The table summarizes the effective hole mass and minimum direct gap computed for 10 crystals that contain oxygen, using the LDA method as implemented in Quantum ESPRESSO. Prior to these calculations, all structures were relaxed with PBEsol. Unlike the other quantities, the mean atomic mass is fixed by the chemical formula and requires no calculation.

```
crystal             hole mass (mₑ)  mean atomic mass (u)  minimum direct gap (eV)
VGaO4 (Cmmm)                 1.780                    31                    0.382
AuReO4 (I4_1/a)              1.525                    75                    0.812
Hf2TiO6 (P-3m1)              0.704                    56                    1.950
TiPbBi2O6 (R3)               1.076                    77                    2.293
BaZrAl2O6 (P2_1/m)           1.450                    38                    2.574
MgSnO3 (R-3)                 1.808                    38                    2.894
YTaO4 (P2_1)                 1.873                    56                    3.257
MgGeO3 (R-3)                 1.951                    29                    4.063
ZrHfO4 (Pc)                  1.917                    56                    4.200
SiO2 (P4_12_12)              1.786                    20                    5.384
```

A broad positive correlation between effective hole mass and minimum direct gap is observed, with a larger effective hole mass mostly going together with a larger minimum direct gap. One counterexample is found in VGaO4, whose effective hole mass is larger than that of TiPbBi2O6 (1.780 mₑ against 1.076 mₑ) while its minimum direct gap is smaller (0.382 eV against 2.293 eV). A close match in effective hole mass between VGaO4 (1.780 mₑ) and SiO2 (1.786 mₑ) is not reflected in the minimum direct gap, which amounts to 0.382 eV and 5.384 eV, respectively.